Computed band gap and effective hole mass: crystals of four elements

SIESTA calculations with PBE+D3 give the band gap and effective hole mass listed here for 8 crystals of four elements.

```
crystal     structure  band gap (eV)  hole mass (mₑ)
Lu2AlGaO6          R3           4.12             2.3
Mg2SiGeN4          Pc           3.30             1.7
ZnCdSiO4         Imma           1.50             1.1
Mg6TeSeS4          R3           2.70             0.8
MgCd5Se4S2       P3m1           1.02             0.3
MgCdHgTe3        C222           0.89             0.2
MgHgTeSe          R3m           0.52             0.1
K2SnPbBr6      P4/mmm           0.88             0.1
```

Crystals with a larger effective hole mass mostly have a larger band gap as well. The trend fails for ZnCdSiO4 against Mg6TeSeS4. Effective hole mass: 1.1 mₑ and 0.8 mₑ. Band gap: 1.50 eV and 2.70 eV. So ZnCdSiO4 has the larger effective hole mass, yet its band gap is smaller. The 3 crystals that contain cadmium have a mean band gap of 1.14 eV, the others one of 2.30 eV. With PBE+D3, band gaps usually come out smaller than measured.